## Films with (001) faces, calculated mean nearest-neighbour distance and electron affinity

Below are mean nearest-neighbour distance and electron affinity for 9 films with (001) faces. These are calculated values, obtained with PBEsol in the unnamed plane-wave code.

| crystal | crystal structure | film | mean nearest-neighbour distance (Å) | electron affinity (eV) |
|---|---|---|---|---|
| LiBr(001) | rock salt | 8.1 Å | 2.6423 | 1.7 |
| ZrO2(001) | Pnma | 14.5 Å | 1.9904 | 2.4 |
| Ca2VN3(001) | C2/c | 17.2 Å | 1.9722 | 3.0 |
| ScN(001) | rock salt | 6.7 Å | 2.1785 | 3.5 |
| LaAs2(001) | P2_1/c | 20.3 Å | 2.6625 | 3.5 |
| MoPbO4(001) | I4_1/a | 12.0 Å | 1.8942 | 4.5 |
| CaC2(001) | I4/mmm | 9.5 Å | 1.6811 | 4.5 |
| TiO2(001) | I4_1/amd | 11.9 Å | 1.9263 | 4.8 |
| GeO2(001) | P4_12_12 | 10.8 Å | 1.7275 | 5.9 |

Of all crystals listed, LaAs2(001) has the largest mean nearest-neighbour distance (2.6625 Å) and CaC2(001) the smallest (1.6811 Å). In most cases, the crystal with the larger mean nearest-neighbour distance has the smaller electron affinity. An exception: LaAs2(001) has a larger mean nearest-neighbour distance than ZrO2(001) (2.6625 Å against 1.9904 Å), yet its electron affinity of 3.5 eV is larger than the 2.4 eV of ZrO2(001). Compare LiBr(001) (mean nearest-neighbour distance 2.6423 Å, electron affinity 1.7 eV) with LaAs2(001) (mean nearest-neighbour distance 2.6625 Å, electron affinity 3.5 eV). The mean nearest-neighbour distances are close, the electron affinities clearly differ.